### Results for crystals of space group Pm: minimum direct gaps

For 13 crystals of space group Pm, the minimum direct gaps were computed with GPAW using PBE0@PBE. The values are collected in the table below. Geometries were taken from an earlier relaxation with PBE. The column for mean atomic mass stands apart from the others, being derived from the formula rather than calculated.

| crystal | minimum direct gap (eV) | mean atomic mass (u) |
|---|---|---|
| ZnBeCd2Se4 | 2.52 | 77 |
| Zn8Te3Se3S2 | 2.04 | 75 |
| Mg3Zn5Se7S | 3.30 | 62 |
| AlGa5As3P3 | 2.43 | 58 |
| WSnO5 | 3.45 | 55 |
| HfMoO5 | 3.27 | 51 |
| MgZn7O8 | 3.48 | 38 |
| CaZn3O4 | 3.64 | 38 |
| Ga3AlN4 | 4.13 | 37 |
| Si3GeSn2N8 | 3.86 | 36 |
| Si5PbN8 | 3.65 | 33 |
| Si3Ge3N8 | 5.40 | 30 |
| Si2GeN4 | 5.91 | 26 |

Within this set, Si2GeN4 shows the largest minimum direct gap and Zn8Te3Se3S2 the smallest. Broadly speaking, minimum direct gap and mean atomic mass move in opposite directions: the crystals whose minimum direct gap is larger mostly show a lower mean atomic mass. Counter to this trend, the minimum direct gap of Ga3AlN4 (4.13 eV) is larger than that of Si5PbN8 (3.65 eV), and yet the mean atomic mass of Ga3AlN4 (37 u) is higher than that of Si5PbN8 (33 u). Taken together, the 3 crystals that contain germanium reach a mean minimum direct gap of 5.06 eV. For the remaining crystals the mean is 3.19 eV.